## Computed elastic constant C33, volume per atom and minimum optical phonon frequency of crystals of space group R3m that contain phosphorus

We run UPET with PET-OMat-S on 13 crystals of space group R3m that contain phosphorus and report their calculated elastic constant C33, volume per atom and minimum optical phonon frequency in the table.

| crystal | C33 (GPa) | volume per atom (Å³) | min. optical phonon at Γ (cm⁻¹) |
|---|---|---|---|
| AlIn6Sb4P3 | 87.8 | 31.17 | 21 |
| SrZrPd2P2 | 95.6 | 21.31 | 28 |
| In5B2As3P4 | 146.2 | 23.43 | 28 |
| Al2In5As3P4 | 116.4 | 26.02 | 28 |
| Ga8SbAs2P5 | 137.7 | 22.63 | 33 |
| GaIn4As3P2 | 108.2 | 27.23 | 33 |
| In4As3P | 99.4 | 28.84 | 36 |
| Ga7As3P4 | 143.8 | 22.08 | 38 |
| Ga5As2P3 | 145.5 | 22.00 | 47 |
| Al4SbAs2P | 130.6 | 24.37 | 47 |
| AlSbP2 | 31.3 | 26.53 | 59 |
| AlB4P4N | 379.7 | 11.71 | 126 |
| GaBP2 | 263.5 | 16.06 | 126 |

AlB4P4N shows the highest elastic constant C33 in the table (379.7 GPa), while AlSbP2 shows the lowest (31.3 GPa). Crystals with a higher elastic constant C33 mostly have a smaller volume per atom. An exception is In5B2As3P4, whose elastic constant C33 of 146.2 GPa is higher than that of SrZrPd2P2 (95.6 GPa), while its volume per atom, 23.43 Å³, is larger than that of SrZrPd2P2, 21.31 Å³. The mean elastic constant C33 reaches 263.1 GPa among the 3 crystals that contain boron and 109.6 GPa among the rest.